We calculated the density of states near the Fermi level, degree of spin polarisation near the Fermi level and net spin moment per atom of 20 crystals of three elements with r2SCAN, using GPAW. The table shows the results. Before these calculations, the structures were relaxed with a different method, PBEsol.

<table>
<tr><th>crystal</th><th>DOS within 0.2 eV of the Fermi level (states/eV per atom)</th><th>degree of spin polarisation (%)</th><th>net moment per atom (μB)</th></tr>
<tr><td>Fe3NiPt2 (P4/mmm)</td><td>0.9</td><td>71</td><td>1.81</td></tr>
<tr><td>CoNiSi (half-Heusler)</td><td>1.2</td><td>65</td><td>0.64</td></tr>
<tr><td>GaCo3Ge2 (P6/mmm)</td><td>0.7</td><td>64</td><td>0.17</td></tr>
<tr><td>FeNiB (Ima2)</td><td>0.5</td><td>60</td><td>0.90</td></tr>
<tr><td>Co2Cu3Ag (Pm)</td><td>0.6</td><td>49</td><td>0.60</td></tr>
<tr><td>FeCoB2 (Pmc2_1)</td><td>0.4</td><td>45</td><td>0.29</td></tr>
<tr><td>ZnCrTe2 (R-3m)</td><td>0.4</td><td>34</td><td>0.93</td></tr>
<tr><td>Ni3AgC (Pm-3m)</td><td>0.6</td><td>30</td><td>0.17</td></tr>
<tr><td>Mn3Cu5Ag2 (P4/mmm)</td><td>0.4</td><td>25</td><td>1.16</td></tr>
<tr><td>MnIrSb (half-Heusler)</td><td>0.5</td><td>24</td><td>1.10</td></tr>
<tr><td>Al2CoPt (P4/mmm)</td><td>0.3</td><td>24</td><td>0.22</td></tr>
<tr><td>LaMnGa2 (P4/mmm)</td><td>0.5</td><td>22</td><td>0.88</td></tr>
<tr><td>AlFe3C (Pm-3m)</td><td>0.7</td><td>18</td><td>1.02</td></tr>
<tr><td>TiCoGe (P-62m)</td><td>0.6</td><td>17</td><td>0.13</td></tr>
<tr><td>CaTaFe4 (F-43m)</td><td>0.4</td><td>10</td><td>1.14</td></tr>
<tr><td>HfMnB (P-62m)</td><td>0.3</td><td>9</td><td>0.59</td></tr>
<tr><td>CoRuSi (half-Heusler)</td><td>0.7</td><td>6</td><td>0.77</td></tr>
<tr><td>YCrGe3 (P6_3/mmc)</td><td>0.3</td><td>3</td><td>0.34</td></tr>
<tr><td>InCo2Ge (Heusler)</td><td>0.4</td><td>2</td><td>0.43</td></tr>
<tr><td>SrFeO3 (cubic perovskite)</td><td>0.2</td><td>1</td><td>0.76</td></tr>
</table>

Among these crystals, the net spin moment per atom is largest for Fe3NiPt2 (1.81 μB) and smallest for TiCoGe (0.13 μB). Comparing the degree of spin polarisation near the Fermi level with the net spin moment per atom across the table reveals no clear pattern. On average, the net spin moment per atom is 0.27 μB for the 4 crystals that contain germanium and 0.81 μB for the rest.